This table gathers the defect formation energy, density of states near the Fermi level and outward shift of the neighbours of 12 copper vacancies, all computed at the PBE level with the unnamed plane-wave code.

\begin{tabular}{lrrrrr}
\hline
crystal & crystal structure & defect & defect formation energy (eV) & DOS within 0.4 eV of the Fermi level (states/eV per atom) & mean outward shift of neighbours (Å) \\
\hline
In2CuO4 & spinel & Cu vacancy, cell of 27 atoms & 2.8 & 0.562 & 0.18 \\
CdCu3O4 & P3m1 & Cu vacancy (site 3 of 3), cell of 31 atoms & 1.6 & 0.840 & 0.23 \\
Al2Cu & antifluorite & Cu vacancy, cell of 47 atoms & 1.5 & 0.313 & -0.05 \\
Al4CuIr & R-3m & Cu vacancy, cell of 23 atoms & 1.3 & 0.374 & 0.01 \\
CuAg2Mo2 & I4mm & Cu vacancy, cell of 24 atoms & 1.2 & 0.739 & -0.02 \\
CaCu5 & P6/mmm & Cu vacancy (8-fold site), cell of 35 atoms & 1.0 & 0.394 & 0.01 \\
LuCu5 & F-43m & Cu vacancy (6-fold site), cell of 23 atoms & 1.0 & 0.481 & -0.05 \\
Al2CuIr & Cmme & Cu vacancy, cell of 31 atoms & 0.7 & 0.087 & -0.04 \\
CuAu6 & R-3m & Cu vacancy, cell of 27 atoms & 0.6 & 0.310 & -0.02 \\
Cu2H & R-3m & Cu vacancy, cell of 35 atoms & 0.6 & 0.173 & 0.04 \\
AlCu3 & Fm-3m & Cu vacancy (next to 4 Al and 4 Cu), cell of 31 atoms & 0.4 & 0.290 & -0.11 \\
AlCu & P4/mmm & Cu vacancy, cell of 31 atoms & -0.1 & 0.313 & -0.03 \\
\hline
\end{tabular}

Of all the entries, the Cu vacancy in CdCu3O4 shows the highest density of states near the Fermi level and the Cu vacancy in Al2CuIr the lowest: 0.840 states/eV per atom against 0.087 states/eV per atom. As a rule, though not without exceptions, the density of states near the Fermi level rises with the defect formation energy. The tendency does not hold everywhere. For the Cu vacancy in Al2CuIr, the defect formation energy is 0.7 eV, above the −0.1 eV of the Cu vacancy in AlCu, but the density of states near the Fermi level of the Cu vacancy in Al2CuIr, 0.087 states/eV per atom, is lower than that of the Cu vacancy in AlCu, 0.313 states/eV per atom. For the 5 members of the table that contain aluminium, the mean density of states near the Fermi level comes to 0.275 states/eV per atom. The other crystals reach a mean of 0.500 states/eV per atom. All defects are taken to be neutral. Their energies are given for atoms exchanged with the pure elements.